## Crystals that contain molybdenum, elastic constant C11, elastic constant C12 and shear modulus

Below are elastic constant C11, elastic constant C12 and shear modulus for 8 crystals that contain molybdenum. The values were computed with MACE-MPA-0, using MACE.

```
crystal,structure,C11 (GPa),C12 (GPa),shear modulus (GPa)
Ba2MoPbO6,P4/mmm,186,63.2,53.35
CoNi2Mo2,I4mm,313,139.8,60.84
Fe3MoGe4,R3,189,65.2,63.65
ZrMoCS,P-6m2,268,123.6,66.00
Al2CoMo,P4/mmm,255,133.8,67.76
TaMo,CsCl type,468,172.9,77.36
Co3Mo,Cu3Au type,348,149.2,122.56
WMoSi4,I4_1/amd,583,120.1,188.28
```

The shear modulus of WMoSi4, 188.28 GPa, is the highest in the table. That of Ba2MoPbO6, 53.35 GPa, is the lowest. In most cases, the higher the shear modulus, the higher the elastic constant C11. Compare Al2CoMo and CoNi2Mo2: shear modulus 67.76 GPa against 60.84 GPa, elastic constant C11 255 GPa against 313 GPa. Here the higher shear modulus comes with an elastic constant C11 that is lower.